We calculate surface energy and mean nearest-neighbour distance for 9 films with (11-20) faces with PET-MAD-S 1.6, using UPET, and list them below.

| crystal | crystal structure | film | surface energy (J/m²) | mean nearest-neighbour distance (Å) |
|---|---|---|---|---|
| Zr2SnC(11-20) | P6_3/mmc | 8.4 Å | 2.076 | 2.4294 |
| GaInN2(11-20) | P3m1 | 5.0 Å | 1.523 | 1.9354 |
| Ga2CS(11-20) | R3m | 5.3 Å | 1.222 | 2.0154 |
| Al2InPN2(11-20) | P3m1 | 3.5 Å | 0.741 | 1.9138 |
| Y2ClF(11-20) | R3m | 7.4 Å | 0.726 | 2.4657 |
| Ge2Sn3C(11-20) | P3m1 | 6.2 Å | 0.529 | 2.3697 |
| AlIn2Sb3(11-20) | P3m1 | 6.7 Å | 0.525 | 2.7350 |
| AlInBi2(11-20) | R-3m | 8.5 Å | 0.354 | 2.8898 |
| Cd2TeS(11-20) | R3m | 6.5 Å | 0.327 | 2.5708 |

The surface energy is highest for Zr2SnC(11-20), at 2.076 J/m², and lowest for Cd2TeS(11-20), at 0.327 J/m². As a rule, where the mean nearest-neighbour distance is larger, the surface energy is lower. Exceptions exist, among them Zr2SnC(11-20) and Al2InPN2(11-20). The mean nearest-neighbour distance of Zr2SnC(11-20) is larger (2.4294 Å versus 1.9138 Å), while its surface energy is higher (2.076 J/m² versus 0.741 J/m²). The mean surface energy is 1.276 J/m² for the 3 crystals that contain carbon and 0.699 J/m² for all others. The crystals Zr2SnC(11-20) and Y2ClF(11-20) have nearly the same mean nearest-neighbour distance, 2.4294 Å and 2.4657 Å, but clearly different surface energies, 2.076 J/m² and 0.726 J/m².